We calculated the elastic constant C13 and bulk modulus of 7 crystals of space group P3m1 with PET-OMat-S, using UPET, and collected the results in the table below. Unlike the other columns, the mean atomic mass was derived from the formula rather than calculated.

| crystal | mean atomic mass (u) | C13 (GPa) | bulk modulus (GPa) |
|---|---|---|---|
| YAuS2 | 87.50 | 36 | 50 |
| Ga3BSbP3 | 54.33 | 47 | 74 |
| VGaGeC | 51.33 | 81 | 98 |
| Co5Ag6Ir | 94.51 | 81 | 133 |
| Mn2Co5Pt3 | 98.98 | 108 | 179 |
| ZrHfMoN3 | 67.95 | 185 | 247 |
| TiTaNb4N6 | 57.04 | 232 | 260 |

Among these crystals, the bulk modulus was highest for TiTaNb4N6, with 260 GPa, and lowest for YAuS2, with 50 GPa. A higher bulk modulus was, as a rule, accompanied by a higher elastic constant C13.